Here we look at 13 crystals that contain oxygen. For each one, the Poisson's ratio, bulk modulus and effective electron mass were computed with PBE, using VASP 6.6.1, and the results are collected in the table.

```
crystal            Poisson's ratio  bulk modulus (GPa)  electron mass (mₑ)
SiGeSnO6 (P1)               0.2275                  30                0.50
HfSi3O8 (P2/m)              0.2405                 255                0.74
Li2NbBiO6 (R-3)             0.2412                 119                0.75
CaTiSO2 (P4/mmm)            0.2477                 119                0.46
CaTiSeO2 (P4/mmm)           0.2521                 106                0.45
MgGeO3 (R32)                0.2625                 171                0.29
SiGeSn2O8 (Immm)            0.2742                 203                0.21
ZnGa2O4 (spinel)            0.3011                 168                0.22
ZrO2 (fluorite)             0.3097                 237                0.82
ScGaBi2O6 (R3)              0.3123                  98                0.62
BaNbAsO6 (P312)             0.3210                  93                0.68
LuSbO4 (P2_12_12)           0.3213                 150                0.34
LiYSeO (P3m1)               0.3828                  74                0.83
```

Plotting bulk modulus against effective electron mass for these crystals would give no clear trend.